**Calculated formation energy, volume per atom and density of crystals that contain antimony**

For 10 crystals that contain antimony, the table gives the formation energy, volume per atom and density as calculated with LDA in CP2K. The column of mean atomic mass is derived from the formula rather than calculated.

| crystal | formation energy (eV/atom) | volume per atom (Å³) | mean atomic mass (u) | density (g/cm³) |
|---|---|---|---|---|
| NaMgSb (P4/nmm) | -0.5162 | 26.229 | 56.35 | 3.6 |
| Al2Ga2SbAs3 (Cmm2) | -0.3247 | 23.668 | 67.49 | 4.7 |
| MgSnSb2 (R3m) | -0.0607 | 33.413 | 96.63 | 4.8 |
| Mg2SbTe2 (P6_3/mmc) | -0.2633 | 27.446 | 85.11 | 5.1 |
| GaSb2As3 (P3m1) | 0.0959 | 28.151 | 89.67 | 5.3 |
| AlGa5Sb6 (P31m) | -0.1472 | 27.861 | 92.18 | 5.5 |
| Ga2BSbN2 (P3m1) | -0.1927 | 13.484 | 50.01 | 6.2 |
| SbAs3Te3Se3 (Pm) | -0.0623 | 25.414 | 96.62 | 6.3 |
| BiSbTe3 (Cm) | -0.0952 | 31.803 | 142.71 | 7.5 |
| InBiSb (P6_3/mmc) | 0.0858 | 28.103 | 148.52 | 8.8 |

Crystals with a higher formation energy tend to have a higher mean atomic mass as well. An exception is GaSb2As3: its formation energy is higher than that of BiSbTe3 (0.0959 eV/atom against -0.0952 eV/atom), yet its mean atomic mass is lower (89.67 u against 142.71 u).